# Comparing mean nearest-neighbour distance, minimum optical phonon frequency and maximum zone-centre phonon frequency without LO shift in crystals that contain titanium

We calculated the mean nearest-neighbour distance, minimum optical phonon frequency and maximum zone-centre phonon frequency without LO shift of 15 crystals that contain titanium with SevenNet-0, using SevenNet. The results are shown in the table below. The mean atomic mass is not a result of the calculations. It follows directly from the chemical formula.

```
crystal             mean atomic mass (u)  mean nearest-neighbour distance (Å)  min. optical phonon at Γ (cm⁻¹)  max. phonon at Γ, no LO shift (cm⁻¹)
TiNb7 (P2/m)                       87.28                               2.8239                               57                                   154
Ti3WO8 (C222)                      37.95                               1.9604                               67                                   672
TiHgN2 (P3m1)                      69.12                               1.9539                              −73                                   887
Ti3Co2Mo (Fmm2)                    59.57                               2.5060                               74                                   255
CsYTi2O6 (P4/mmm)                  41.35                               2.1200                             −242                                   755
Ti2CrWN4 (P-3m1)                   48.45                               2.1240                              −80                                   743
Sr2TiO4 (I4/mmm)                   41.01                               2.1258                              100                                   543
Ti2N (CdI2 type)                   36.58                               2.0833                              200                                   437
TiCo3 (Cu3Au type)                 56.17                               2.5459                              150                                   246
TiRuBi2O6 (P4/mmm)                 66.29                               2.1284                             −222                                   674
TiCo3Rh3W (P-4m2)                  89.65                               2.6052                               81                                   199
ZrTi2 (P6/mmm)                     62.32                               2.8231                              −58                                   135
TiGa (P4/mmm)                      58.80                               2.7972                              169                                   205
KYTi2O6 (Amm2)                     31.97                               2.0195                              −71                                   722
HfTi2N3 (P-3m1)                    52.71                               2.1680                              119                                   545
```

In this table, a higher maximum zone-centre phonon frequency without LO shift mostly comes with a smaller mean nearest-neighbour distance. We should read this as a tendency, since not every pair of crystals follows it. TiRuBi2O6 does not follow this pattern. Its maximum zone-centre phonon frequency without LO shift of 674 cm⁻¹ is higher than the 437 cm⁻¹ of Ti2N, yet its mean nearest-neighbour distance, 2.1284 Å, is larger than that of Ti2N (2.0833 Å). Let us look at one more case that does not follow the pattern. For CsYTi2O6 the maximum zone-centre phonon frequency without LO shift is 755 cm⁻¹ and for Ti3WO8 it is 672 cm⁻¹, so CsYTi2O6 has the higher maximum zone-centre phonon frequency without LO shift. Even so, its mean nearest-neighbour distance of 2.1200 Å is larger than the value of 1.9604 Å for Ti3WO8. Among these crystals, the mean nearest-neighbour distance is largest for TiNb7, where it reaches 2.8239 Å. It is smallest for TiHgN2, at 1.9539 Å.

Let us look at the signs in the table. A frequency with a minus sign is an imaginary frequency, and its presence means that this form of the structure is not stable.